Table of mean nearest-neighbour distance and bulk modulus for crystals that contain lead

For 19 crystals that contain lead, the table gives the mean nearest-neighbour distance and bulk modulus as calculated with PBE in VASP.

| crystal | mean nearest-neighbour distance (Å) | bulk modulus (GPa) |
|---|---|---|
| LaSn2Pb (P4/mmm) | 3.44 | 52.0 |
| BaPb3Se4 (Pm-3m) | 3.17 | 42.8 |
| SnPbTeS (P4/mmm) | 3.11 | 43.8 |
| Pb3TeSeS (P3m1) | 3.09 | 45.4 |
| LaAl2Pb2 (P-3m1) | 2.98 | 44.6 |
| Li2CdPb (Heusler) | 2.97 | 32.7 |
| MgPb2Se2S (P-3m1) | 2.90 | 53.3 |
| SiPb (zinc blende) | 2.72 | 40.6 |
| Li2PbSbN (P4/mmm) | 2.41 | 54.2 |
| Cs2PbF6 (Fm-3m) | 2.39 | 11.7 |
| Sr2HfPbO6 (Fm-3m) | 2.25 | 136.3 |
| ZrHfPb2O6 (R3m) | 2.13 | 124.1 |
| Co3PbC (Pm-3m) | 2.11 | 181.2 |
| SiPbC2 (I-42d) | 2.01 | 142.9 |
| BaCaTi4Pb2O12 (Amm2) | 1.99 | 66.5 |
| SiPbC2 (R3m) | 1.98 | 132.6 |
| PbSbAsO6 (P312) | 1.98 | 102.8 |
| Si3Pb2C5 (C2) | 1.97 | 155.8 |
| SiGe2PbO8 (P2) | 1.85 | 182.1 |

SiGe2PbO8 has the highest bulk modulus in the table, 182.1 GPa, and Cs2PbF6 has the lowest bulk modulus, 11.7 GPa. Crystals with a higher bulk modulus mostly have a smaller mean nearest-neighbour distance.

The tendency fails for LaSn2Pb against Cs2PbF6: the bulk modulus of LaSn2Pb is higher (52.0 GPa versus 11.7 GPa), and still its mean nearest-neighbour distance is larger (3.44 Å versus 2.39 Å). The 4 crystals that contain carbon have a mean bulk modulus of 153.1 GPa, while the others average 68.9 GPa. We cannot tell from such calculations whether every crystal here can be made. A few of them exist only on paper.